# Calculated net spin moment per atom and band gap on the k-point mesh for crystals of space group C2/m that contain oxygen

Calculated with r2SCAN in VASP, the net spin moment per atom and band gap on the k-point mesh of 9 crystals of space group C2/m that contain oxygen are collected in the table below. Relaxation of the structures had been done with PBE+U in advance. A gap below 0.1 eV counts as zero.

```
crystal,net moment per atom (μB),gap on the k-point mesh (eV)
Li3FeNi4O8,0.69,0.00
V4Sb2O11,0.23,0.00
V2CrCuO8,0.08,0.00
K2Cr9O19,0.60,0.00
RbFeCuO2,0.00,0.19
Rb6Mn2O5,0.00,0.38
Li3NbFe4O8,0.00,0.58
Y5V2O12,0.05,0.82
K2ZrCo2O6,0.00,1.48
```

Crystals with a larger net spin moment per atom mostly have a smaller band gap on the k-point mesh. Y5V2O12 and RbFeCuO2 go against this tendency. The net spin moment per atom of Y5V2O12 is larger (0.05 μB against 0.00 μB), but its band gap on the k-point mesh is larger (0.82 eV against 0.19 eV).